The table below lists the lattice parameter c and volume per atom of 15 crystals of space group Cm, all calculated with HSE06 in the unnamed plane-wave code.

```json
[
  {"crystal": "In6Bi2Sb3P", "c (Å)": 7.9592, "volume per atom (Å³)": 34.39},
  {"crystal": "Sr2MgCd3Bi2Sb2", "c (Å)": 8.2865, "volume per atom (Å³)": 31.54},
  {"crystal": "In6Sb3As2P", "c (Å)": 7.7141, "volume per atom (Å³)": 31.18},
  {"crystal": "AlGaInSb3", "c (Å)": 6.2866, "volume per atom (Å³)": 30.98},
  {"crystal": "GaIn2AsP2", "c (Å)": 5.8369, "volume per atom (Å³)": 24.67},
  {"crystal": "Ga4SbAs3", "c (Å)": 7.0814, "volume per atom (Å³)": 24.39},
  {"crystal": "In2BAsP2", "c (Å)": 5.6548, "volume per atom (Å³)": 20.88},
  {"crystal": "ZnCdO2", "c (Å)": 5.4487, "volume per atom (Å³)": 13.94},
  {"crystal": "ThZrTiO6", "c (Å)": 7.1313, "volume per atom (Å³)": 13.72},
  {"crystal": "SiGe3C4", "c (Å)": 5.5123, "volume per atom (Å³)": 11.44},
  {"crystal": "SiGe2Sn3N8", "c (Å)": 6.0188, "volume per atom (Å³)": 11.15},
  {"crystal": "GeSiC2", "c (Å)": 5.4476, "volume per atom (Å³)": 11.04},
  {"crystal": "Si2GeSn3N8", "c (Å)": 5.9690, "volume per atom (Å³)": 10.86},
  {"crystal": "Si3GeC4", "c (Å)": 5.3846, "volume per atom (Å³)": 10.66},
  {"crystal": "Li3AlGa2O6", "c (Å)": 5.4650, "volume per atom (Å³)": 10.56}
]
```

There is a general tendency for a larger volume per atom to come with a larger lattice parameter c, with some exceptions. Compare Si2GeSn3N8 with ZnCdO2: the lattice parameter c is larger for Si2GeSn3N8 (5.9690 Å against 5.4487 Å), while the volume per atom is smaller (10.86 Å³ against 13.94 Å³). The same happens with ThZrTiO6 and GaIn2AsP2. Although ThZrTiO6 has the larger lattice parameter c of the two (7.1313 Å versus 5.8369 Å), its volume per atom is smaller, with 13.72 Å³ for ThZrTiO6 against 24.67 Å³ for GaIn2AsP2. The mean volume per atom is 30.50 Å³ among the 5 crystals that contain antimony and 13.89 Å³ among the rest. In6Bi2Sb3P stands out with the largest volume per atom in the table (34.39 Å³), and Li3AlGa2O6 has the smallest volume per atom (10.56 Å³). Close in lattice parameter c (7.0814 Å and 7.1313 Å), Ga4SbAs3 and ThZrTiO6 still end up well apart in volume per atom (24.39 Å³ and 13.72 Å³).